# Calculated values of minimum direct gap and volume per atom for crystals that contain iodine

Using VASP 6.6.1 with PBE, the minimum direct gap and volume per atom were calculated for 16 crystals that contain iodine, and the table below presents them side by side. The column for mean atomic mass stands apart from the rest, because it is determined by the formula rather than obtained from the calculations.

```
crystal     structure  minimum direct gap (eV)  mean atomic mass (u)  volume per atom (Å³)
Pb2SbI           P3m1                    0.633                 165.8                  42.2
Cs2AgSbI6       Fm-3m                    1.370                 125.7                  44.7
Cs4TiSnI12       R-3m                    0.526                 123.4                  47.3
CsMgI3       P6_3/mmc                    3.292                 107.6                  43.7
Li2LuInI6       Fm-3m                    2.200                 106.5                  48.9
Ag4I3Cl         Pm-3m                    2.071                 106.0                  27.6
Li2ScInI6       Fm-3m                    1.690                  93.5                  46.4
CsCdIF2          Pmmm                    2.254                  82.0                  27.9
Sr2IN            R-3m                    1.944                  79.0                  27.5
Ca2I2O           Cmmm                    2.160                  70.0                  28.5
Mn2PI              Cm                    0.639                  66.9                  20.5
LiI         NiAs type                    4.261                  66.9                  27.1
NaLiI6O16         P-4                    3.101                  43.6                  16.2
Li6I3N           I4/m                    2.640                  43.6                  21.7
KLiHI            P4mm                    3.909                  43.5                  28.3
MgI2O6           P2_1                    3.498                  41.6                  15.7
```

Of all the crystals in the table, LiI has the largest minimum direct gap, at 4.261 eV, whereas Cs4TiSnI12 has the smallest minimum direct gap, at 0.526 eV. If we order the crystals by mean atomic mass, we see that those with a higher mean atomic mass mostly have a smaller minimum direct gap, though not in every case. A counterexample is provided by CsMgI3, whose mean atomic mass of 107.6 u is higher than the 66.9 u of Mn2PI, while its minimum direct gap (3.292 eV) is nevertheless larger than the 0.639 eV of Mn2PI.